### Films that contain tin: minimum direct gap, ionisation energy and electron affinity

The table lists 11 films that contain tin together with their minimum direct gap, ionisation energy and electron affinity, as calculated with LDA in GPAW 26.7.0.

```
crystal	crystal structure	film	minimum direct gap (eV)	ionisation energy (eV)	electron affinity (eV)
Si2GeSn(100)	Pmma	8.0 Å, H-capped	0.406	4.5	4.1
Ge2SnTe2Se(11-20)	P3m1	6.2 Å	0.526	4.8	4.5
GeSn2C(11-20)	R3m	3.9 Å	0.604	4.8	4.3
SiSn(0001)	R-3m	6.9 Å, H-capped	0.693	4.8	4.1
ZrSnS4(110)	Imma	7.6 Å	0.877	6.3	5.5
HfSnO4(100)	Cmmm	10.1 Å	1.347	7.6	6.3
HfSnS3(010)	Pnma	7.4 Å	1.588	6.1	4.6
MgCd2Sn3O9(0001)	–	15 Å, Mg at the surface	1.711	6.4	4.7
GeSn(11-20)	R-3m	4.3 Å, H-capped	1.777	5.1	3.6
MgSnO3(11-20)	R-3	5.2 Å	2.077	7.1	5.1
Sr2TiSnO6(100)	I4/m	8.3 Å	2.457	6.5	4.1
```

None of the other crystals reaches the minimum direct gap of Sr2TiSnO6(100), which is 2.457 eV, and none goes below that of Si2GeSn(100), which is 0.406 eV. As a rough rule here, the higher the ionisation energy, the larger the minimum direct gap. The trend does not hold for HfSnO4(100) compared with GeSn(11-20). With 7.6 eV against 5.1 eV, HfSnO4(100) has the higher ionisation energy, but its minimum direct gap of 1.347 eV is smaller than that of GeSn(11-20), which is 1.777 eV. The ionisation energy barely separates ZrSnS4(110) from MgCd2Sn3O9(0001), at 6.3 eV and 6.4 eV, while the minimum direct gap does, at 0.877 eV and 1.711 eV. Splitting the table, we find a mean minimum direct gap of 1.898 eV for the 4 crystals that contain oxygen and 0.924 eV for the others.